## Data brief: band gap, surface energy, ionisation energy and electron affinity of films with (10-10) faces

Using LDA in VASP, the band gap, surface energy, ionisation energy and electron affinity were calculated for 7 films with (10-10) faces, and the results are tabulated below.

| crystal | crystal structure | film | band gap (eV) | surface energy (J/m²) | ionisation energy (eV) | electron affinity (eV) |
|---|---|---|---|---|---|---|
| CdO(10-10) | wurtzite | 12.4 Å | 0.189 | 0.98 | 5.897 | 5.71 |
| InP(10-10) | wurtzite | 14.3 Å | 0.915 | 0.69 | 5.270 | 4.36 |
| ZnS(10-10) | P6_3mc | 7.5 Å | 0.961 | 1.01 | 5.247 | 4.29 |
| InSb(10-10) | wurtzite | 3.9 Å | 1.107 | 0.42 | 5.020 | 3.91 |
| AlAs(10-10) | wurtzite | 3.4 Å | 2.413 | 0.68 | 5.808 | 3.39 |
| MgTe(10-10) | wurtzite | 4.0 Å | 2.827 | 0.35 | 5.993 | 3.17 |
| K2BrCl(10-10) | R-3m | 6.4 Å | 3.588 | 0.36 | 5.430 | 1.84 |

Of all the entries, K2BrCl(10-10) has the largest band gap, at 3.588 eV. The smallest band gap, 0.189 eV, is found for CdO(10-10). Without exception, ranking the crystals by electron affinity gives the reverse of their ranking by band gap.